**Crystals that contain tin: Young's modulus, mean nearest-neighbour distance, bulk modulus and minimum direct gap**

Calculated Young's modulus, mean nearest-neighbour distance, bulk modulus and minimum direct gap of 17 crystals that contain tin (PBE, the unnamed code).

```
crystal             Young's modulus (GPa)  mean nearest-neighbour distance (Å)  bulk modulus (GPa)  minimum direct gap (eV)
Sn3N4 (P31c)                       116.97                                2.051               110.3                    0.167
Si14GeSn (P-42m)                   138.73                                2.392                81.8                    0.331
MgSnPb4Te6 (P-3m1)                  56.17                                3.198                40.0                    0.644
SnO2 (Pbcn)                        203.01                                2.064               167.8                    1.009
SiGeSn2O8 (P2/m)                   277.39                                1.901               203.8                    1.170
SnS2 (Fd-3m)                        61.06                                2.603                37.8                    1.260
Ce2SiSnO8 (I-4m2)                  110.11                                1.890               139.0                    1.398
SrSn2PbO6 (Pmm2)                   177.94                                2.173               123.9                    1.753
ZrHfSn2O8 (Pmmm)                   233.79                                2.099               185.7                    1.785
GeSnC14 (P-42m)                    580.46                                1.684               290.8                    1.839
Si2GeSnO8 (Cmmm)                   341.83                                1.840               227.0                    2.198
Hf2Sn3O10 (Cmmm)                   234.23                                2.093               185.2                    2.200
LiSn2BiO6 (P4/mmm)                 175.03                                2.188               146.5                    2.587
Ca2SnO4 (Pbam)                     158.92                                2.179               116.8                    2.770
SiGeSnO6 (P1)                       50.23                                1.715                30.5                    2.978
Si3SnO8 (Pmm2)                     354.11                                1.811               231.5                    3.087
Hf2SiSnO8 (I-4m2)                  174.75                                1.853               193.1                    3.368
```

The Young's modulus ranges from 50.23 GPa for SiGeSnO6 to 580.46 GPa for GeSnC14. Bulk modulus and Young's modulus tend to rise together. The trend does not hold for Hf2SiSnO8 and SnO2. Hf2SiSnO8 has the higher bulk modulus, 193.1 GPa against 167.8 GPa, but its Young's modulus is lower, 174.75 GPa against 203.01 GPa.